Results for crystals that contain tungsten: bulk modulus, elastic constant C44 and Poisson's ratio

For 14 crystals that contain tungsten we compute the bulk modulus, elastic constant C44 and Poisson's ratio with MACE-MPA-0 in MACE 0.3.16. The table gives the values. We compute the mean atomic mass from the formula rather than from the simulations.

```
crystal     structure  bulk modulus (GPa)  C44 (GPa)  mean atomic mass (u)  Poisson's ratio
Ru3W       Cu3Au type               319.9      213.0                   122           0.2625
WMoN2           P-3m1               450.7      211.2                    77           0.2890
WMo7N8           P3m1               369.4      198.9                    60           0.2741
VWSi4        I4_1/amd               236.1      153.7                    58           0.2340
AlCo2W         P4/mmm               260.5      149.3                    82           0.2944
TiNbW3N5         P3m1               408.8      140.1                    76           0.3067
Hf3W2N5          R-3m               283.4      139.5                    97           0.3492
Nb4WC2N3        P-6m2               392.1      113.3                    62           0.3239
LiRu2W        Heusler               238.8       96.8                    98           0.3237
TaW         CsCl type               294.4       75.5                   182           0.3551
Zr2TaAlW4      P4/mmm               184.7       50.6                   141           0.3950
HfWSiC            R3m               139.2       48.5                   101           0.3060
TiWN             P3m1               193.3       16.2                    82           0.3999
Nb3W           P4/mmm               205.5        7.3                   116           0.4333
```

The elastic constant C44 and the Poisson's ratio tend to run in opposite directions: where the elastic constant C44 is higher, the Poisson's ratio is usually lower. A comparison of Hf3W2N5 and HfWSiC runs against this tendency. Hf3W2N5 has the higher elastic constant C44 of the two (139.5 GPa against 48.5 GPa), while its Poisson's ratio (0.3492) is higher than that of HfWSiC (0.3060). WMoN2 and VWSi4 also depart from the tendency. WMoN2 has the higher elastic constant C44 of the two, at 211.2 GPa against 153.7 GPa, yet its Poisson's ratio of 0.2890 is higher than the 0.2340 of VWSi4. Among the crystals, Nb3W reaches the highest Poisson's ratio with 0.4333, while VWSi4 shows the lowest Poisson's ratio with 0.2340.